The values in the table are computed ones: the mean nearest-neighbour distance, band gap and surface energy of 8 films that contain oxygen, from r2SCAN runs in VASP.

\begin{tabular}{lrrrrr}
\hline
crystal & crystal structure & film & mean nearest-neighbour distance (Å) & band gap (eV) & surface energy (J/m²) \\
\hline
Sr2CuO4(001) & I4/mmm & 18.3 Å & 2.09 & 0.0 & 0.63 \\
PbO2(001) & rutile & 3.4 Å & 2.08 & 1.5 & 0.90 \\
SbO2(001) & C2/c & 6.5 Å & 1.99 & 0.0 & 1.76 \\
HfNbO4(100) & P-42\_1m & 9.6 Å & 1.95 & 0.6 & 1.07 \\
MoO2(001) & P4\_2/mnm & 4.0 Å & 1.93 & 0.0 & 1.67 \\
AlAgO2(010) & Pna2\_1 & 10.3 Å & 1.87 & 1.1 & 1.58 \\
ZrTiO4(010) & P2\_1/m & 3.8 Å & 1.86 & 4.5 & 0.51 \\
Al2O3(100) & C2/m & 5.8 Å & 1.78 & 5.2 & 0.76 \\
\hline
\end{tabular}

Most crystals with a larger band gap show a smaller mean nearest-neighbour distance, but this holds as a tendency rather than a rule. An example that breaks the trend is PbO2(001), which has a larger band gap than MoO2(001) (1.5 eV and 0.0 eV) but a mean nearest-neighbour distance that is larger (2.08 Å and 1.93 Å). In the mean nearest-neighbour distance column the two ends are Sr2CuO4(001) and Al2O3(100): Sr2CuO4(001) has the largest mean nearest-neighbour distance with 2.09 Å, and Al2O3(100) the smallest mean nearest-neighbour distance with 1.78 Å.